The values in this table are calculated density and volume per atom for 18 crystals that contain tin, obtained with PET-OMat-S as implemented in UPET. The mean atomic mass is not a calculated result but follows from the formula.

```
crystal             mean atomic mass (u)  density (g/cm³)  volume per atom (Å³)
V6SnSb (Pm-3)                         68              7.5                 15.16
GeSn6C5 (P3m1)                        70              6.4                 18.17
Ge2SnN4 (Pm)                          46              5.4                 14.03
Si4Sn (Imma)                          46              3.3                 23.10
Si7Ge3SnC (Cm)                        45              3.7                 20.30
MgCo6Sn6 (P6/mmm)                     84              8.6                 16.26
Ge2SnPb (Pmn2_1)                     118              6.2                 31.72
Sr2RuSnO6 (P4/mmm)                    49              6.2                 13.24
K2SnI6 (P4/mnc)                      106              4.0                 44.48
Ge2SnTe2Se (P3m1)                    100              5.8                 28.52
Mn2CrSn (Heusler)                     70              8.3                 13.95
Ni2PdSn (Heusler)                     86             10.1                 14.14
Si4GeSn (I-4m2)                       51              3.6                 23.18
Sn3P2S3 (P-62m)                       64              4.8                 22.13
GeSn4PbTe6 (C2/m)                    127              6.5                 32.36
SrSn2P2 (P-3m1)                       77              4.6                 27.66
CdSnSbP (R3m)                         96              5.1                 31.28
GeSnPb3 (Cm)                         163              7.1                 37.86
```

Crystals with a higher mean atomic mass mostly have a larger volume per atom as well. Compare Ni2PdSn and Si4GeSn: the mean atomic mass is 86 u for Ni2PdSn and 51 u for Si4GeSn, while the volume per atom is 14.14 Å³ and 23.18 Å³. So the crystal with the higher mean atomic mass here has the smaller volume per atom. K2SnI6 has the largest volume per atom, 44.48 Å³, while Sr2RuSnO6 has the smallest, 13.24 Å³.